# Table of Fermi velocity and density of states near the Fermi level for crystals of the CdI2 type

Using GPAW 26.7.0 with rSCAN, we calculated the Fermi velocity and density of states near the Fermi level of 7 crystals of the CdI2 type. Here are the numbers. We took structures that had already been relaxed with PBE+D3(BJ).

| crystal | mean Fermi velocity (×10⁵ m/s) | DOS within 0.2 eV of the Fermi level (states/eV per atom) |
|---|---|---|
| NbS2 | 5.009 | 0.52 |
| PtSe2 | 4.547 | 0.21 |
| ZrTe2 | 5.300 | 0.28 |
| PtTe2 | 5.945 | 0.39 |
| HfTe2 | 4.852 | 0.23 |
| TiSe2 | 3.970 | 0.25 |
| VS2 | 3.402 | 0.68 |

Looking at the density of states near the Fermi level, VS2 comes out on top with 0.68 states/eV per atom, and PtSe2 comes last with 0.21 states/eV per atom. We see no clear link between the density of states near the Fermi level and the Fermi velocity for these crystals.